This table covers 10 crystals that contain germanium. For each, it gives the formation energy, volume per atom and minimum optical phonon frequency. We calculated them with PET-OMAD-S in UPET.

<table>
<tr><th>crystal</th><th>structure</th><th>formation energy (eV/atom)</th><th>volume per atom (Å³)</th><th>min. optical phonon at Γ (cm⁻¹)</th></tr>
<tr><td>Ge4TeSe3</td><td>R3m</td><td>-0.19</td><td>23.5</td><td>56</td></tr>
<tr><td>ZrSi2Ge2C</td><td>P3m1</td><td>0.10</td><td>16.2</td><td>-33</td></tr>
<tr><td>SiGeP8C4</td><td>P-43m</td><td>1.44</td><td>58.3</td><td>-217</td></tr>
<tr><td>VPdGe</td><td>P4/nmm</td><td>-0.38</td><td>14.4</td><td>81</td></tr>
<tr><td>TiNbSi2Ge2</td><td>C2</td><td>-0.56</td><td>14.9</td><td>140</td></tr>
<tr><td>HfTi3Si2Ge2</td><td>Pm</td><td>-0.77</td><td>15.6</td><td>113</td></tr>
<tr><td>AgGeB</td><td>P6_3/mmc</td><td>0.55</td><td>14.9</td><td>-68</td></tr>
<tr><td>Au2Ge2Te5</td><td>P-3m1</td><td>-0.07</td><td>24.7</td><td>-29</td></tr>
<tr><td>SrCd2Ge2</td><td>I4/mmm</td><td>-0.34</td><td>23.2</td><td>39</td></tr>
<tr><td>Zr2Ge2SeS</td><td>P4mm</td><td>-1.20</td><td>18.0</td><td>108</td></tr>
</table>

There is an inverse trend between the formation energy and the minimum optical phonon frequency. Crystals with a higher formation energy mostly show a lower minimum optical phonon frequency. An exception is TiNbSi2Ge2. Its formation energy of -0.56 eV/atom is higher than the -1.20 eV/atom of Zr2Ge2SeS. Its minimum optical phonon frequency of 140 cm⁻¹ is higher than the 108 cm⁻¹ of Zr2Ge2SeS. In this table, the minimum optical phonon frequency of TiNbSi2Ge2 is the highest, at 140 cm⁻¹. That of SiGeP8C4 is the lowest, at -217 cm⁻¹. Negative values in the phonon table mark imaginary frequencies. Where they occur, the structure is not stable in this form.